**Crystals of space group Cmmm that contain oxygen: electronic permittivity and volume per atom**

What we had here were 8 crystals of space group Cmmm that contain oxygen, and for each of them we calculated the electronic permittivity and volume per atom with PBE, using Quantum ESPRESSO 7.5.

```
crystal,electronic relative permittivity,volume per atom (Å³)
HfSiO4,4.2,10.4
TaInO4,5.0,12.7
TaAlO4,4.6,10.6
HfGeO4,4.7,11.3
ScNbN2O,6.5,16.5
SiGeO4,3.9,8.9
SnSiO4,4.2,10.2
Zr2HfTiO8,5.5,12.4
```

For electronic permittivity, the range ran from 3.9 for SiGeO4 up to 6.5 for ScNbN2O. When we lined up volume per atom against electronic permittivity, the crystals with a larger volume per atom mostly had a higher electronic permittivity too, though not in every case. One exception was TaInO4 against Zr2HfTiO8. TaInO4 had the larger volume per atom (12.7 Å³ against 12.4 Å³), yet its electronic permittivity was lower, 5.0 against 5.5. We grouped together the 3 crystals that contain silicon. Their electronic permittivity averaged 4.1, while the other crystals averaged 5.3.